For 6 crystals that contain bromine, I ran PBEsol calculations in Quantum ESPRESSO and collected the electronic permittivity and minimum direct gap in the table below. These runs start from structures that had already been relaxed with PBE. The mean atomic mass follows from the formula alone and was not computed.

| crystal | electronic relative permittivity | mean atomic mass (u) | minimum direct gap (eV) |
|---|---|---|---|
| BaBrCl (P4/nmm) | 3.450 | 84.23 | 4.28 |
| BaBrF (P4/nmm) | 3.263 | 78.74 | 4.73 |
| Cs3BrCl2 (P-3m1) | 2.846 | 91.59 | 4.53 |
| Cs2Rb2BrCl3 (P4mm) | 2.769 | 77.88 | 4.43 |
| KBrO3 (R3m) | 2.755 | 33.40 | 3.84 |
| Rb3BrCl2 (P-3m1) | 2.701 | 67.87 | 4.37 |

BaBrCl has the highest electronic permittivity in the table at 3.450, and Rb3BrCl2 the lowest electronic permittivity at 2.701. There is a tendency for the electronic permittivity to be higher where the mean atomic mass is higher. Cs3BrCl2 has a higher mean atomic mass than BaBrCl (91.59 u vs. 84.23 u), yet the electronic permittivity of Cs3BrCl2 is lower: 2.846 vs. 3.450.